## Net spin moments per atom across crystals that contain sodium

Here are 10 crystals that contain sodium with their net spin moments per atom. The values come from r2SCAN calculations run in VASP 6.6.1. All structures come from an earlier relaxation with PBE+U. Mean atomic mass comes from the formula alone, not from the calculations.

| crystal | structure | mean atomic mass (u) | net moment per atom (μB) |
|---|---|---|---|
| Na6Cr7O14 | R-3 | 26.9 | 0.74 |
| Na2YMnF7 | Imma | 29.3 | 0.00 |
| NaVAs2O7 | C2 | 30.5 | 0.18 |
| NaVGe3O8 | P-1 | 32.3 | 0.00 |
| Na3Li2FeO4 | Pmn2_1 | 20.3 | 0.50 |
| Na4Li2Mn3O6 | C2/c | 24.4 | 0.00 |
| KNa2Co2F7 | Fmmm | 28.0 | 0.00 |
| NaNiOF2 | P-1 | 27.1 | 0.00 |
| Na2Co5Si4O14 | P-1 | 27.1 | 0.12 |
| RbNaVO3 | Cmcm | 34.6 | 0.17 |

Averaged over the 3 crystals that contain fluorine, the net spin moment per atom is 0.00 μB. For the rest it is 0.24 μB. I don't see any clear relation between net spin moment per atom and mean atomic mass in this table.

One caveat: these calculations say nothing about whether every crystal here can be made, and some are known only on paper.